### Properties of crystals of three elements: shear modulus, maximum zone-centre phonon frequency without LO shift, Debye temperature and mean nearest-neighbour distance

This table collects calculated shear modulus, maximum zone-centre phonon frequency without LO shift, Debye temperature and mean nearest-neighbour distance for 11 crystals of three elements. All values come from PET-OMat-S calculations carried out in UPET 0.3.1.

```
crystal          shear modulus (GPa)  max. phonon at Γ, no LO shift (cm⁻¹)  elastic Debye temperature (K)  mean nearest-neighbour distance (Å)
TlGeI3 (P2_1/m)                    3                                   138                             69                                 2.98
MgTiHg6 (P-6m2)                   14                                   181                            127                                 3.02
NbCo2Mo (Cmmm)                    75                                   262                            395                                 2.66
Co3PtGe4 (Pm)                     64                                   293                            354                                 2.38
CrFe10W (Cm)                      95                                   308                            456                                 2.43
Cu2NCl (P3m1)                     21                                   543                            281                                 2.01
Zr3HfN4 (P-6m2)                  140                                   623                            577                                 2.29
Zr2W2C3 (R3m)                    102                                   649                            437                                 2.20
TaIrO4 (Pmmm)                     80                                   727                            410                                 2.01
B2TeS2 (I4_1md)                   56                                   747                            467                                 2.01
Rb3NaH4 (Pmmm)                     7                                   792                            196                                 2.79
```

A higher shear modulus generally goes with a higher Debye temperature in this table, with some exceptions. Compared with B2TeS2, TaIrO4 has the higher shear modulus (80 GPa against 56 GPa) and yet the lower Debye temperature (410 K against 467 K). The Debye temperature is highest for Zr3HfN4 and lowest for TlGeI3, the two values being 577 K and 69 K.